We calculated the substitution energy, change in volume per atom and density of states near the Fermi level of 14 indium-doped crystals with PBEsol, running VASP 6.6.1, and the values are set out in the table below.

| crystal | crystal structure | defect | substitution energy (eV) | change in volume (%) | DOS within 0.4 eV of the Fermi level (states/eV per atom) |
|---|---|---|---|---|---|
| Ti3Au | Pm-3n | In-doped, cell of 32 atoms | 0.869 | 0.963 | 1.052 |
| Zr10Sn7 | P-31m | In-doped, cell of 34 atoms | 0.929 | -0.055 | 0.701 |
| Mo | bcc | In-doped, cell of 32 atoms | 0.875 | 0.812 | 0.607 |
| Hf2Ge | I4/mcm | In-doped, cell of 24 atoms | 2.139 | 1.938 | 0.522 |
| NaZrAl4 | Pm | In-doped, cell of 24 atoms | 0.045 | 1.782 | 0.480 |
| LaCu4Pd | R3m | In-doped, cell of 24 atoms | 1.202 | 2.261 | 0.444 |
| Al2Pt | antifluorite | In-doped, cell of 24 atoms | 0.909 | 1.731 | 0.387 |
| Li3Mg3Ag2 | Amm2 | In-doped, cell of 32 atoms | -0.307 | 0.647 | 0.362 |
| Zn2Al3 | Immm | In-doped, cell of 35 atoms | 0.568 | 2.028 | 0.358 |
| Al2Cu | P2/m | In-doped, cell of 36 atoms | 0.936 | 1.647 | 0.316 |
| La2Al6AgAu | P4mm | In-doped, cell of 30 atoms | 0.209 | 1.136 | 0.289 |
| NaSn5 | P-42_1m | In-doped, cell of 24 atoms | 0.801 | 0.231 | 0.264 |
| Si3Ge3SnC | Pmm2 | In-doped, cell of 32 atoms | -0.196 | -1.131 | 0.157 |
| Si5GeSnC5 | P3m1 | In-doped, cell of 36 atoms | 1.283 | 2.881 | 0.097 |

Of all the crystals listed, In-doped Ti3Au had the highest density of states near the Fermi level and In-doped Si5GeSnC5 the lowest. In this table, knowing the density of states near the Fermi level of a crystal said little about its substitution energy. Averaged over the 3 crystals that contain germanium, the density of states near the Fermi level came to 0.259 states/eV per atom, against 0.478 states/eV per atom for the remaining crystals. The defects were neutral, and their energies referred to atoms exchanged with the pure elements.